**Films that contain antimony, computed electron affinity and band gap**

This table holds calculated electron affinity and band gap for 10 films that contain antimony. The calculations used PBE as implemented in Quantum ESPRESSO.

```
crystal              crystal structure                     film  electron affinity (eV)  band gap (eV)
LaSbTe(100)                     P4/nmm                    4.4 Å                    4.69           0.18
Ga2In2SbAsN2(11-20)                  –   8 Å, Sb at the surface                    4.42           0.42
Al4SbAsP2(11-20)                   R3m                   10.1 Å                    4.52           0.47
In5Sb3As2(100)                   I-4m2                    9.2 Å                    4.05           0.57
Al3Ga2Sb5(11-20)                   R3m                    8.8 Å                    3.98           0.74
In3Sb2As(100)                    I-4m2                    4.6 Å                    3.94           0.86
In2SbAs(11-20)                    P3m1                    9.1 Å                    4.02           0.87
Ga5Sb4As(100)                     Imm2                    4.3 Å                    3.89           1.01
Al4Sb2AsP(11-20)                   R3m                    4.2 Å                    3.71           1.72
Al2Ga3SbN6(100)                      –  10 Å, Sb at the surface                    2.89           2.24
```

Of all entries, LaSbTe(100) shows the largest electron affinity (4.69 eV) and Al2Ga3SbN6(100) the smallest electron affinity (2.89 eV). A larger band gap mostly goes with a smaller electron affinity in this table. Al4SbAsP2(11-20) runs against this: its band gap is larger than that of Ga2In2SbAsN2(11-20) (0.47 eV against 0.42 eV), yet its electron affinity is larger (4.52 eV against 4.42 eV).